## Results for elemental crystals: volume per atom and density

All values below come from BLYP+D4 calculations in VASP and give the volume per atom and density of 7 elemental crystals.

```
crystal  structure  volume per atom (Å³)  density (g/cm³)
Al             fcc                  15.9             2.82
As            R-3m                  22.0             5.66
Ge            Cmmm                  19.7             6.12
In          I4/mmm                  27.7             6.87
Sb             fcc                  27.5             7.36
Ni             fcc                  10.7             9.10
Au             fcc                  18.0            18.19
```

The table shows no consistent connection between volume per atom and density. Density equals the mean atomic mass divided by the volume per atom. With mass in u and volume in Å³, multiplying by 1.6605 gives g/cm³.